### Films that contain aluminium and their surface energy and minimum direct gap

The following table gives surface energy and minimum direct gap for 11 films that contain aluminium. Each value is a calculated one. The method is PBEsol, and the program is the unnamed code.

```
crystal             crystal structure    film  surface energy (J/m²)  minimum direct gap (eV)
Al2Ga2InSb5(11-20)                R3m   8.8 Å                  0.519                    1.065
ScAl2InN4(11-20)                 P3m1   8.3 Å                  1.547                    1.436
Al2InAs2P(100)                  I-4m2   4.1 Å                  0.628                    1.621
AlP(110)                  zinc blende  13.6 Å                  1.001                    1.321
AlGaIn2As4(010)                    Cm   4.2 Å                  0.518                    1.782
ScAlGaN3(11-20)                  P3m1   4.8 Å                  1.794                    1.475
GaAlN2(110)                    P4/mmm   4.1 Å                  1.245                    2.049
GaAlAs2(11-20)                    R3m  18.0 Å                  0.770                    1.048
AlGaIn3As5(010)                    Cm   8.4 Å                  0.602                    0.999
Y3AlN4(11-20)                    R-3m   5.0 Å                  2.385                    0.235
ScAlN2(010)                    Pna2_1   6.8 Å                  1.852                    2.368
```

The surface energy and the minimum direct gap appear unrelated in this table. Of all crystals here, Y3AlN4(11-20) has the highest surface energy, with 2.385 J/m². At the other end is AlGaIn2As4(010), with 0.518 J/m². A mean surface energy of 1.765 J/m² holds for the 5 crystals that contain nitrogen. The other crystals have a mean surface energy of 0.673 J/m².